Using PBE0 in VASP 6.6.1, we obtained the minimum direct gaps of 11 crystals that contain tellurium. The table shows them. Structural relaxation was done separately, with PBE. Unlike the other columns, the mean atomic mass needs no calculation. The formula gives it.

| crystal | mean atomic mass (u) | minimum direct gap (eV) |
|---|---|---|
| Sc2TeO2 (I4/mmm) | 50 | 3.179 |
| BeCdTeSe (Pmm2) | 82 | 2.428 |
| Zn3CdTe2SeS (Cm) | 84 | 2.204 |
| Zn3PbTeSe2S (Pm) | 90 | 2.828 |
| ZnTe (zinc blende) | 96 | 2.612 |
| Zn3CdTe4 (P3m1) | 102 | 2.341 |
| Cd7Te4Se2S (Cm) | 106 | 1.790 |
| MgHgTeSe (Pmm2) | 108 | 1.763 |
| CdHgTeS (P3m1) | 118 | 0.506 |
| CdTe (zinc blende) | 120 | 1.969 |
| CdTe (wurtzite) | 120 | 2.053 |

Sc2TeO2 has the largest minimum direct gap, 3.179 eV. CdHgTeS has the smallest minimum direct gap, 0.506 eV. Crystals with a higher mean atomic mass tend to have a smaller minimum direct gap. Compare CdTe (wurtzite) with MgHgTeSe. The mean atomic mass of CdTe (wurtzite) is higher, at 120 u against 108 u. But its minimum direct gap is larger, at 2.053 eV against 1.763 eV. The mean atomic mass of CdHgTeS (118 u) is close to that of CdTe (zinc blende) (120 u). The minimum direct gap, however, is 0.506 eV for CdHgTeS and 1.969 eV for CdTe (zinc blende). For the 7 crystals that contain cadmium, the minimum direct gap averages 1.899 eV. The remaining crystals average 2.595 eV.